Here you will find calculated values of the surface energy relative to the bulk and H2, ionisation energy and electron affinity for 12 films that contain germanium. The calculations were done with PBE in GPAW 26.7.0.

```
crystal          crystal structure              film  surface energy against bulk and H2 (J/m²)  ionisation energy (eV)  electron affinity (eV)
GeSn3(11-20)                  P3m1   4.5 Å, H-capped                                        0.4                     5.3                    3.16
Si2Ge3Sn(100)                I-4m2   8.2 Å, H-capped                                        0.3                     4.4                    3.54
Si5Ge(11-20)                  P3m1   5.9 Å, H-capped                                        0.2                     4.8                    3.33
SiGeSn(010)                     Cm   4.2 Å, H-capped                                        0.3                     5.0                    3.14
SiGe(010)                     Pmm2  13.9 Å, H-capped                                        0.2                     4.5                    3.55
SiGe2Sn(100)                  C2/m  13.7 Å, H-capped                                        0.3                     4.3                    4.25
SiGe3Sn2(010)                   Cm   8.5 Å, H-capped                                        0.3                     4.6                    3.67
Si3Ge(100)                    P2/m  19.2 Å, H-capped                                        0.2                     4.6                    3.89
Ge2Sn(010)                    Imm2  12.8 Å, H-capped                                        0.4                     4.4                    4.33
Si3GeSn2(11-20)               P3m1   4.2 Å, H-capped                                        0.2                     5.1                    3.09
Ge3Sn(11-20)                   R3m   4.2 Å, H-capped                                        0.3                     5.0                    3.40
Si4Ge(100)                    C2/m  11.3 Å, H-capped                                        0.3                     4.8                    3.65
```

The electron affinity ranges from 3.09 eV for Si3GeSn2(11-20) to 4.33 eV for Ge2Sn(010). There is a tendency, with some exceptions, for the ionisation energy to be lower in crystals where the electron affinity is larger. Compare SiGe3Sn2(010) with Si2Ge3Sn(100). Although SiGe3Sn2(010) has the larger electron affinity (3.67 eV, against 3.54 eV for Si2Ge3Sn(100)), its ionisation energy of 4.6 eV is higher than the 4.4 eV of Si2Ge3Sn(100).